Films that contain gallium: calculated band gap and mean nearest-neighbour distance

Below are 12 films that contain gallium. Their band gap and mean nearest-neighbour distance come from LDA calculations carried out in CP2K.

```
crystal	crystal structure	film	band gap (eV)	mean nearest-neighbour distance (Å)
AlGaB2N4(11-20)	P3m1	4.3 Å	1.510	1.5691
Ga2O3(001)	C2/m	11.4 Å	1.125	1.8411
AlGaInN3(100)	P2_1	9.8 Å	1.398	1.8919
GaInP2(11-20)	R3m	6.0 Å	0.000	2.3041
GaP(110)	zinc blende	9.7 Å	0.832	2.3212
Al2GaNi2(11-20)	P3m1	8.0 Å	0.000	2.3573
AlGaSbP(11-20)	R3m	8.2 Å	0.890	2.4063
AlGa2As3(010)	Imm2	6.0 Å	0.162	2.4265
GaAlP2(001)	Pmmn	14.4 Å	0.000	2.4619
GaCuTe2(110)	–	8 Å, Te at the surface	0.873	2.5258
LaGa3Cu(100)	I4mm	6.4 Å	0.000	2.5718
Zn3Ga2(10-10)	–	12 Å, Ga at the surface	0.000	2.5967
```

The mean nearest-neighbour distance ranges from 1.5691 Å for AlGaB2N4(11-20) to 2.5967 Å for Zn3Ga2(10-10). Comparing any two crystals, the one with the larger band gap usually has the smaller mean nearest-neighbour distance. The tendency does not hold for GaCuTe2(110) and GaInP2(11-20). Although GaCuTe2(110) has the larger band gap, 0.873 eV compared with 0.000 eV, its mean nearest-neighbour distance of 2.5258 Å is larger than the 2.3041 Å of GaInP2(11-20).